Calculations with PBEsol, run in VASP 6.6.1, supply the birefringence, minimum optical phonon frequency and electronic permittivity of the 11 crystals that contain silicon in the table.

```
crystal,structure,"birefringence, extraordinary less ordinary index",min. optical phonon at Γ (cm⁻¹),electronic relative permittivity
SiO2,Fd-3m,0.000,-85.85,2.082
MgSiN2,R-3m,-0.076,283.59,5.141
Zn2SiO4,spinel,0.000,94.63,3.976
ZrSiO4,P4/nbm,-0.076,169.31,4.735
SnSiO4,P321,-0.045,-72.00,2.575
HfSi5N8,I-4,0.023,48.62,5.313
GeSiC2,R3m,0.023,202.86,7.496
Mg2SiO4,P-3m1,0.026,145.26,2.856
Ca2SiGeO6,Fm-3m,0.000,-191.51,4.035
HfSiO4,P4/nbm,-0.061,127.77,4.457
TiSi5N8,F-43m,0.000,286.42,6.620
```

GeSiC2 has the highest electronic permittivity in the table, 7.496, and SiO2 the lowest, 2.082. As a rule, the crystals with the higher electronic permittivity also show the higher minimum optical phonon frequency. Compare HfSi5N8 with Mg2SiO4: the electronic permittivity of HfSi5N8, 5.313, exceeds that of Mg2SiO4, 2.856, yet the minimum optical phonon frequency of HfSi5N8, 48.62 cm⁻¹, is lower than the 145.26 cm⁻¹ of Mg2SiO4. With almost equal electronic permittivity (3.976 for Zn2SiO4, 4.035 for Ca2SiGeO6), the two crystals still reach quite different values of minimum optical phonon frequency, 94.63 cm⁻¹ and −191.51 cm⁻¹. A mean electronic permittivity of 3.531 characterizes the 7 crystals that contain oxygen, while the remaining crystals average 6.143.

A minus sign in the phonon frequencies of this table indicates an imaginary frequency, which means the structure is not stable in this form.